This table lists the Fermi velocity and lattice parameter a of 17 crystals of the WC type, calculated with r2SCAN in VASP.

```
crystal  mean Fermi velocity (×10⁵ m/s)  a (Å)
TiTe                              2.030   3.68
GaN                               4.995   2.94
SiC                              11.404   2.85
NbS                               5.780   3.30
CuRu                              3.771   2.62
WS                                5.788   3.14
AlP                              12.345   3.56
TaS                               6.647   3.27
NiMo                              4.538   2.67
YZr                               2.780   3.44
VS                                3.545   3.14
AgRu                              3.430   2.71
InPd                              7.851   3.17
TaC                               3.804   3.05
CuPt                              8.090   2.71
BiP                               8.313   3.91
IrRu                              5.388   2.72
```

In this table, the Fermi velocity and the lattice parameter a show no clear relation. Averaged over the 3 crystals that contain ruthenium, the lattice parameter a is 2.68 Å, while the remaining crystals average 3.20 Å.